Calculated volume per atom and formation energy of crystals that contain arsenic

WC calculations in Quantum ESPRESSO 7.5 gave the volume per atom and formation energy listed here for 11 crystals that contain arsenic. The column of mean atomic mass is taken from the formula alone.

```json
[
  {"crystal": "GaBAsP", "structure": "Pmm2", "mean atomic mass (u)": 47, "volume per atom (Å³)": 16.629, "formation energy (eV/atom)": -0.08},
  {"crystal": "BAs", "structure": "wurtzite", "mean atomic mass (u)": 43, "volume per atom (Å³)": 13.655, "formation energy (eV/atom)": -0.01},
  {"crystal": "AlGa2InAs2N2", "structure": "P3m1", "mean atomic mass (u)": 57, "volume per atom (Å³)": 17.661, "formation energy (eV/atom)": -0.04},
  {"crystal": "Ba6AsPN2", "structure": "Fm-3m", "mean atomic mass (u)": 96, "volume per atom (Å³)": 30.650, "formation energy (eV/atom)": -0.74},
  {"crystal": "WAs", "structure": "wurtzite", "mean atomic mass (u)": 129, "volume per atom (Å³)": 17.015, "formation energy (eV/atom)": 0.43},
  {"crystal": "Ga3InAs4", "structure": "P-43m", "mean atomic mass (u)": 78, "volume per atom (Å³)": 23.958, "formation energy (eV/atom)": -0.28},
  {"crystal": "AlInSbAs", "structure": "R3m", "mean atomic mass (u)": 85, "volume per atom (Å³)": 28.555, "formation energy (eV/atom)": -0.20},
  {"crystal": "GaAs", "structure": "rock salt", "mean atomic mass (u)": 72, "volume per atom (Å³)": 18.782, "formation energy (eV/atom)": -0.04},
  {"crystal": "Ga2InSbAs2", "structure": "P3m1", "mean atomic mass (u)": 88, "volume per atom (Å³)": 26.521, "formation energy (eV/atom)": -0.14},
  {"crystal": "Al2SbAs", "structure": "P3m1", "mean atomic mass (u)": 63, "volume per atom (Å³)": 25.933, "formation energy (eV/atom)": -0.25},
  {"crystal": "SrMg2AsP", "structure": "P3m1", "mean atomic mass (u)": 48, "volume per atom (Å³)": 23.707, "formation energy (eV/atom)": -0.99}
]
```

Crystals with a higher formation energy mostly have a smaller volume per atom. AlInSbAs goes against this: its formation energy is higher than that of SrMg2AsP (-0.20 eV/atom against -0.99 eV/atom), yet its volume per atom is larger (28.555 Å³ against 23.707 Å³). Not all of these crystals need be makeable: such calculations do not show this, and some exist only on paper.